Table of volume per atom, estimated Vickers hardness and Debye temperature for crystals that contain phosphorus

The table below lists the volume per atom, estimated Vickers hardness and Debye temperature of 10 crystals that contain phosphorus, calculated with PET-MAD-S 1.6 in UPET 0.3.1.

| crystal | volume per atom (Å³) | estimated Vickers hardness (GPa) | elastic Debye temperature (K) |
|---|---|---|---|
| AlGa3Sb2P2 (P3m1) | 24.456 | 5.5 | 322.04 |
| GaBP2 (P3m1) | 15.730 | 12.2 | 608.82 |
| GaIn2AsP2 (P3m1) | 24.785 | 5.0 | 295.32 |
| Al2InAsP2 (P3m1) | 23.005 | 5.6 | 368.70 |
| AlGaIn3P5 (Cm) | 23.445 | 5.6 | 342.36 |
| Al4As3P (Cm) | 22.307 | 6.3 | 412.24 |
| Al5GaAs3P3 (Cm) | 21.678 | 6.5 | 426.97 |
| BP (zinc blende) | 11.700 | 23.5 | 1043.70 |
| Al3AsPN (Imm2) | 17.166 | 9.1 | 551.87 |
| Al8Sb3As2P3 (P3m1) | 24.323 | 5.4 | 364.60 |

The largest volume per atom in the table is found for GaIn2AsP2 (24.785 Å³), and the smallest volume per atom for BP (11.700 Å³). Volume per atom and Debye temperature run roughly against each other: the crystals with a larger volume per atom mostly have a lower Debye temperature. A counterexample is given by Al8Sb3As2P3 and AlGaIn3P5. Although Al8Sb3As2P3 has the larger volume per atom (24.323 Å³ against 23.445 Å³), a higher Debye temperature is obtained for it (364.60 K against 342.36 K). When only the 7 crystals that contain aluminium are considered, the mean volume per atom is 22.340 Å³. The rest average 17.405 Å³.